**Calculated effective electron mass, minimum direct gap and effective hole mass of crystals that contain oxygen**

The table lists the effective electron mass, minimum direct gap and effective hole mass of 8 crystals that contain oxygen, calculated with PBE in VASP. The crystal structures had been relaxed beforehand with a different method, PBEsol. Unlike the other columns, the mean atomic mass is not calculated but taken from the formula.

```
crystal    structure  electron mass (mₑ)  mean atomic mass (u)  minimum direct gap (eV)  hole mass (mₑ)
MgZnCd2O4       Amm2               0.119                    47                    0.456           0.307
MgZnCdO3        P3m1               0.156                    42                    0.568           0.498
Zn2SiSnO6         R3               0.259                    37                    2.551           2.259
Sn3CO8           R3m               0.340                    41                    0.453           4.064
Si2GeSnO8         C2               0.578                    31                    3.417           3.402
Li8GeO6       P6_3cm               0.623                    15                    3.698           2.277
YAlO3           Imma               0.800                    33                    4.433           1.008
YScO3           P3m1               0.972                    36                    4.081           0.901
```

In general, the effective electron mass is larger where the minimum direct gap is larger. MgZnCdO3 and Sn3CO8 are one exception to this tendency: MgZnCdO3 has the larger minimum direct gap (0.568 eV against 0.453 eV), yet its effective electron mass is smaller (0.156 mₑ against 0.340 mₑ).

Crystals that contain zinc, 3 in number, have a mean minimum direct gap of 1.192 eV, while the rest average 3.216 eV. The values of minimum direct gap span from 4.433 eV for YAlO3 down to 0.453 eV for Sn3CO8.